The following mean nearest-neighbour distance and density of 8 crystals of space group I4/mmm were calculated with VASP at the rVV10 level. Values of mean atomic mass come from the chemical formula rather than from the calculations.

```
crystal   mean nearest-neighbour distance (Å)  density (g/cm³)  mean atomic mass (u)
Ti2CS2                                 2.2535            3.190                 34.37
Al2Cu                                  2.6549            4.420                 39.17
Zr2CS2                                 2.4231            4.075                 51.72
WSi2                                   2.6273            9.567                 80.00
Hf2CS2                                 2.3970            6.938                 86.62
ZnPb2Br6                               2.8455            6.047                106.58
Sn                                     3.3534            6.805                118.71
PbSe                                   3.1221            7.769                143.09
```

In general, the mean atomic mass is higher where the mean nearest-neighbour distance is larger. Al2Cu and Hf2CS2 go against this tendency: Al2Cu has the larger mean nearest-neighbour distance (2.6549 Å against 2.3970 Å), yet its mean atomic mass is lower (39.17 u against 86.62 u). The mean nearest-neighbour distance does not change in one direction through Ti2CS2 2.2535 Å, Zr2CS2 2.4231 Å, Hf2CS2 2.3970 Å, although only a single element descends its group. Sn has the largest mean nearest-neighbour distance in the table (3.3534 Å), and Ti2CS2 has the smallest mean nearest-neighbour distance (2.2535 Å).